Calculated density and volume per atom of crystals of 5 elements

The table covers 15 crystals of 5 elements. Its columns give the density and volume per atom. Every value comes from a calculation with r2SCAN+D3(BJ) in VASP 6.6.1.

| crystal | density (g/cm³) | volume per atom (Å³) |
|---|---|---|
| TaNbTe2SeS (P3m1) | 7.38 | 24.011 |
| Bi3Sb3Te3Se4S2 (P1) | 6.64 | 29.257 |
| Bi3SbTe2Se2S2 (Cm) | 6.86 | 29.691 |
| Hf2Sn2Te4SeS3 (Pm) | 6.26 | 28.300 |
| TeH2C6S2I2 (P-1) | 3.36 | 19.739 |
| TaNbW2Se3S5 (Pm) | 7.30 | 19.690 |
| AlGaB10As2N10 (P1) | 2.78 | 12.316 |
| ZrTaW2Se5S3 (Pm) | 7.43 | 21.052 |
| ZrHf2TeSe4S (Cm) | 6.57 | 25.936 |
| Nb2W2Te2SeS5 (Pm) | 6.87 | 21.094 |
| Nb2W2TeSe4S3 (Cm) | 7.22 | 20.959 |
| Nb2WMoSe4S4 (Pm) | 6.30 | 19.977 |
| NbW2MoTe3S5 (Pm) | 7.26 | 20.967 |
| HfW2MoSe4S4 (Pm) | 7.53 | 19.954 |
| W2Mo2Te3Se4S (Pm) | 8.11 | 22.028 |

W2Mo2Te3Se4S has the highest density in the table, at 8.11 g/cm³. AlGaB10As2N10 has the lowest, at 2.78 g/cm³. Here the density does not follow the volume per atom in any clear pattern. Density is the mean atomic mass divided by the volume per atom. With mass in u and volume in Å³, multiplying by 1.6605 gives g/cm³. The mean density is 7.04 g/cm³ for the 12 crystals that contain selenium. It is 4.47 g/cm³ for the remaining ones. Compare TeH2C6S2I2 and TaNbW2Se3S5. Their volume per atom is close, at 19.739 Å³ and 19.690 Å³. Their density is far apart, at 3.36 g/cm³ and 7.30 g/cm³.